This page collects calculated formation energy, density and mean nearest-neighbour distance for 11 crystals of space group P-3m1. The calculations were carried out in SIESTA 5.4.2 at the RPBE level. Mean atomic masses are taken from the formulas and are not results of the calculations.

| crystal | formation energy (eV/atom) | density (g/cm³) | mean nearest-neighbour distance (Å) | mean atomic mass (u) |
|---|---|---|---|---|
| Al2Cu | -0.10 | 4.4 | 2.61 | 39 |
| Zn5Cd2Ni5 | 0.00 | 7.9 | 2.54 | 70 |
| Lu2ScZn9 | -0.21 | 7.5 | 2.92 | 82 |
| SrAl2Si2 | -0.33 | 2.8 | 2.68 | 40 |
| TiAl2 | -0.16 | 3.3 | 2.86 | 34 |
| W2MoO9 | -2.00 | 5.9 | 1.92 | 51 |
| SrAl2Ge2 | -0.41 | 3.9 | 2.74 | 57 |
| Lu2Mg9Sc | -0.02 | 3.4 | 3.24 | 51 |
| GaInCu2O4 | -1.11 | 5.8 | 1.96 | 47 |
| Zr3HfN4 | -1.72 | 8.6 | 2.30 | 64 |
| CsScMo2O8 | -2.43 | 3.1 | 1.96 | 41 |

A tendency can be seen for the formation energy to be higher in crystals whose mean nearest-neighbour distance is larger. An exception is found for Lu2ScZn9 and Zn5Cd2Ni5: the mean nearest-neighbour distance of Lu2ScZn9 is larger (2.92 Å against 2.54 Å), yet its formation energy is lower (-0.21 eV/atom against 0.00 eV/atom).

Likewise, SrAl2Ge2 is found to have a larger mean nearest-neighbour distance than Al2Cu (2.74 Å and 2.61 Å, respectively), yet a formation energy that is lower (-0.41 eV/atom and -0.10 eV/atom). The 3 crystals that contain oxygen have a mean formation energy of -1.85 eV/atom, the others one of -0.37 eV/atom. Of all crystals in the table, CsScMo2O8 has the lowest formation energy (-2.43 eV/atom) and Zn5Cd2Ni5 the highest (0.00 eV/atom).